## Crystals of space group C222 that contain oxygen: lattice parameter c and transverse speed of sound

The table below lists the lattice parameter c and transverse speed of sound of 10 crystals of space group C222 that contain oxygen, all calculated at the MACE-MPA-0 level with MACE.

```
crystal    c (Å)  transverse speed of sound (km/s)
Ti2NbO6     6.67                              2.13
ZrHf2NbO8   5.77                              2.57
Zr3HfO8     5.75                              2.54
Hf3WO8      5.71                              2.32
Zr3TiO8     5.67                              2.97
Zr2TiSnO8   5.65                              2.84
Hf2TiRuO8   5.63                              2.75
HfNbGe2O8   5.53                              2.75
Ti3SnO8     5.47                              3.45
HfSiGe2O8   5.31                              3.62
```

At 3.62 km/s, the transverse speed of sound of HfSiGe2O8 is the highest in the table, whereas that of Ti2NbO6, at 2.13 km/s, is the lowest. Taken as a whole, the table shows the lattice parameter c decreasing as the transverse speed of sound increases, albeit not in every case. Compare Zr3TiO8 with HfNbGe2O8: the transverse speed of sound is higher for Zr3TiO8 (2.97 km/s, against 2.75 km/s), whereas the lattice parameter c is larger (5.67 Å, against 5.53 Å). Averaged over the 3 crystals that contain niobium, the transverse speed of sound is 2.48 km/s, compared with 2.93 km/s for the others.